# Distance to the site's neighbours and change in volume per atom of point defects in crystals that contain palladium

Here are 12 point defects in crystals that contain palladium. The columns show distance to the site's neighbours and change in volume per atom. These are calculated values. The method is PET-OMat-S, and the program is UPET 0.3.1.

```
crystal      crystal structure                                           defect  mean distance to neighbours (Å)  change in volume (%)
Fe3Pd3Pt2                P-4m2                                           25% Zn                           2.7026                  −6.5
Li2InPd                  F-43m                       Ga-doped, cell of 32 atoms                           2.6430                  −1.8
In5Ni2AuPd2                 Pm                                           20% Mg                           2.9269                  −1.6
PdPt3TeS3                   Pm                                         8.33% Fe                           2.4781                  −0.9
La3Pd3As4                I-43d                                         8.33% Zn                           2.8331                   0.0
SrPd2AsP                  P4mm                                            25% K                           3.3543                   0.0
Pd2SiGe                 Pmc2_1                       Ga-doped, cell of 32 atoms                           2.7063                   0.3
MgAuPd6                 P4/mmm                       Ag-doped, cell of 32 atoms                           2.8436                   0.5
Pd3Sn               Cu3Au type                       Bi-doped, cell of 32 atoms                           2.9015                   0.9
CuPd                 CsCl type                       Pt-doped, cell of 32 atoms                           2.6729                   1.1
PdPtSi2                 Pmc2_1  25% As, +2.4% biaxial strain in the (010) plane                           2.6931                   2.3
Ni7PdSi4Ge4                 Pm                                           25% In                           2.6688                   3.0
```

- The top value of the distance to the site's neighbours belongs to SrPd2AsP with 25% K: 3.3543 Å. The bottom value belongs to PdPt3TeS3 with 8.33% Fe: 2.4781 Å.
- There is no clear trend between the change in volume per atom and the distance to the site's neighbours. High and low values are mixed.
- Averages help here. The 3 crystals that contain platinum reach a mean distance to the site's neighbours of 2.6246 Å. The rest give a mean of 2.8389 Å.